Consider the following 7 crystals with the half-Heusler structure. Their lattice parameter a and maximum zone-centre phonon frequency without LO shift were calculated using the unnamed plane-wave code at the HSEsol level, and the results are given in the table.

\begin{tabular}{lrr}
\hline
crystal & a (Å) & max. phonon at Γ, no LO shift (cm⁻¹) \\
\hline
InAuSn & 6.57 & 120 \\
InCuSn & 6.31 & 150 \\
InNiSn & 6.09 & 188 \\
PtSiGe & 5.83 & 261 \\
PdPtSi & 5.63 & 333 \\
PtRhSi & 5.56 & 368 \\
CoPtSi & 5.40 & 400 \\
\hline
\end{tabular}

The ranking by lattice parameter a is the exact reverse of the ranking by maximum zone-centre phonon frequency without LO shift, in every place. The lattice parameter a is largest for InAuSn (6.57 Å) and smallest for CoPtSi (5.40 Å). Taking the 4 crystals that contain platinum on their own, we find a mean lattice parameter a of 5.61 Å. For the remainder the mean is 6.32 Å.